### Results for crystals of space group Fd-3m that contain oxygen: density and lattice parameter a

Here we report calculated density and lattice parameter a for 8 crystals of space group Fd-3m that contain oxygen. All values come from MACE-MPA-0 calculations run in MACE 0.3.16.

```
crystal   density (g/cm³)    a (Å)
NiO2                  4.8   7.9433
CsS2O6                4.7   9.3813
Si2Bi2O7              7.9   9.9433
Y2Ru2O7               6.1  10.2591
CsRe2O6               7.2  10.3401
Hg2Os2O7             10.6  10.3921
CsW2O6                6.8  10.5439
Ta2Pb2O7              9.4  10.8031
```

The density and the lattice parameter a largely go together in this set: a higher density usually comes with a larger lattice parameter a. The trend does not hold for Si2Bi2O7 and CsW2O6. Although the density of Si2Bi2O7 is higher (7.9 g/cm³ versus 6.8 g/cm³), its lattice parameter a (9.9433 Å) is smaller than that of CsW2O6 (10.5439 Å). Ta2Pb2O7 has the largest lattice parameter a in the table, at 10.8031 Å, and NiO2 has the smallest lattice parameter a, at 7.9433 Å.